Crystals of space group C2/m: density and mean nearest-neighbour distance

Calculations with MACE-MPA-0 in MACE give the density and mean nearest-neighbour distance of the 11 crystals of space group C2/m listed in the table below. The mean atomic mass needs no calculation of this kind, since the formula determines it.

| crystal | density (g/cm³) | mean nearest-neighbour distance (Å) | mean atomic mass (u) |
|---|---|---|---|
| BaGeP2O8 | 4.02 | 1.677 | 33.33 |
| LiBiO3 | 6.20 | 2.105 | 52.78 |
| Hf2Ta3O10 | 11.06 | 2.169 | 70.65 |
| Sc5In2N7 | 5.55 | 2.240 | 39.46 |
| Ni2Pt | 13.61 | 2.516 | 104.16 |
| Sc3NiSi3 | 3.94 | 2.521 | 39.69 |
| InCo2 | 9.04 | 2.526 | 77.56 |
| WMoSi4 | 8.02 | 2.611 | 65.36 |
| Cr3Te4 | 6.34 | 2.756 | 95.20 |
| TaW | 17.74 | 2.783 | 182.39 |
| Zr4CuAg | 7.24 | 2.926 | 89.39 |

Crystals with a larger mean nearest-neighbour distance tend to have a higher mean atomic mass as well, though the rule is not without exceptions. Sc3NiSi3 is an exception: its mean nearest-neighbour distance is larger than that of Hf2Ta3O10 (2.521 Å against 2.169 Å), yet its mean atomic mass is lower, 39.69 u against 70.65 u. For Cr3Te4 the mean nearest-neighbour distance is 2.756 Å, for TaW it is 2.783 Å, hardly different. The mean atomic mass of the two, 95.20 u and 182.39 u, differs clearly.